Calculated values (PBE, the unnamed code) of the density of states near the Fermi level, distance to the site's neighbours and change in volume per atom for 15 point defects in crystals that contain copper follow.

| crystal | crystal structure | defect | DOS within 0.4 eV of the Fermi level (states/eV per atom) | mean distance to neighbours (Å) | change in volume (%) |
|---|---|---|---|---|---|
| Al2NiCu | Cm | 16.7% Fe | 0.338 | 2.659 | −0.6 |
| AlCu2Ag | Cmmm | Co-doped, cell of 32 atoms | 0.342 | 2.700 | −0.4 |
| CuAuSn8 | C222 | Mn-doped, cell of 40 atoms | 0.453 | 2.772 | −0.4 |
| Al3Cu2 | P-3m1 | Zn-doped, +1.6% biaxial strain in the (0001) plane, cell of 45 atoms | 0.286 | 2.758 | −0.3 |
| Al3NiCu2 | P2/m | Fe-doped, cell of 24 atoms | 0.287 | 2.522 | −0.2 |
| Cu3AuSn4 | P2/m | In-doped, cell of 32 atoms | 0.360 | 2.800 | −0.2 |
| SrCu2O3 | Pmmn | La-doped, cell of 48 atoms | 0.321 | 2.576 | −0.1 |
| CuAu4 | R-3m | Ag-doped, cell of 35 atoms | 0.308 | 2.938 | −0.1 |
| Cd2Co3Cu3N2 | P-4m2 | 8.33% Mn | 0.597 | 1.912 | 0.1 |
| LuCu5 | F-43m | Fe-doped, cell of 24 atoms | 0.667 | 2.925 | 0.2 |
| Al4CuIr | R-3m | Pt-doped, cell of 24 atoms | 0.372 | 2.570 | 0.3 |
| Al2CuAg | P2/m | 12.5% Ge, +2.4% biaxial strain in the (001) plane | 0.346 | 2.860 | 0.5 |
| Ni2CuSn | Amm2 | Pb-doped, cell of 32 atoms | 0.622 | 2.730 | 0.9 |
| MgCu5S6 | Cm | 6.67% Al | 0.718 | 2.294 | 0.9 |
| CoNiCu2 | Cm | 25% Pt | 0.995 | 2.584 | 3.2 |

Change in volume per atom and density of states near the Fermi level tend to rise together in this table. La-doped SrCu2O3 goes against this: its change in volume per atom is larger than that of Mn-doped CuAuSn8 (−0.1 % against −0.4 %), yet its density of states near the Fermi level is lower (0.321 states/eV per atom against 0.453 states/eV per atom). Zn-doped Al3Cu2 and Al2NiCu with 16.7% Fe also break the trend. Zn-doped Al3Cu2 has the larger change in volume per atom, −0.3 % against −0.6 %, yet its density of states near the Fermi level is lower than that of Al2NiCu with 16.7% Fe, 0.286 states/eV per atom against 0.338 states/eV per atom. The 6 crystals that contain aluminium have a mean density of states near the Fermi level of 0.329 states/eV per atom, the others one of 0.560 states/eV per atom. The highest density of states near the Fermi level in the table belongs to CoNiCu2 with 25% Pt (0.995 states/eV per atom), the lowest to Zn-doped Al3Cu2 (0.286 states/eV per atom).